## Computed effective electron mass, mean nearest-neighbour distance and effective hole mass of crystals of space group P1

The table lists the effective electron mass, mean nearest-neighbour distance and effective hole mass of 20 crystals of space group P1, calculated with PBE in VASP. No calculation enters the mean atomic mass, which is fixed by the chemical formula.

```
crystal,mean atomic mass (u),electron mass (mₑ),mean nearest-neighbour distance (Å),hole mass (mₑ)
Al2In2SbAs2P,73.27,0.1,2.5122,0.41
Ga5SbAsP3,63.82,0.1,2.4254,0.13
Al5GaSb2As4,62.32,0.1,2.5159,0.17
Ga4Ag4TeSeS6,69.33,0.1,2.4090,0.31
Al5GaIn6As2P10,56.38,0.1,2.4411,0.22
MgZn3Ge2Sn2N8,44.70,0.1,1.9708,0.40
Mg3Zn3Hg2Se4S4,69.65,0.1,2.4433,0.31
Al3GaIn2P2N4,41.52,0.2,2.0476,0.69
MgZn3Si2Ge2N8,33.37,0.3,1.8609,1.47
Al10GaBN12,21.60,0.3,1.8339,0.71
Mg3ZnSi4N8,22.67,0.3,1.8340,1.22
Li2In2SiGe3O12,34.07,0.4,1.7931,2.72
Mg4Zr2SiSnN8,33.66,0.4,1.9826,2.26
ScInSiGeO7,33.86,0.4,1.7698,2.16
ScAlGaBP4,34.55,0.4,2.2063,0.76
HfSiGe2N4O2,43.99,0.4,1.7675,3.84
Al4B2P5N,24.87,0.5,1.9454,0.44
Li2Al2Si3GeO12,20.84,0.5,1.7119,2.16
Hf4As2BrClO4,86.93,1.0,2.2570,0.63
ZrHfSi2N4O2,41.39,1.2,1.7824,1.42
```

The effective hole mass is largest for HfSiGe2N4O2 (3.84 mₑ) and smallest for Ga5SbAsP3 (0.13 mₑ). The effective hole mass mostly decreases as the mean nearest-neighbour distance increases. Mg4Zr2SiSnN8 departs from this trend. Its mean nearest-neighbour distance is larger than that of Al10GaBN12 (1.9826 Å against 1.8339 Å), yet its effective hole mass is larger (2.26 mₑ against 0.71 mₑ). Whether each of these crystals can be synthesised is not established by such calculations. Some of them exist only on paper.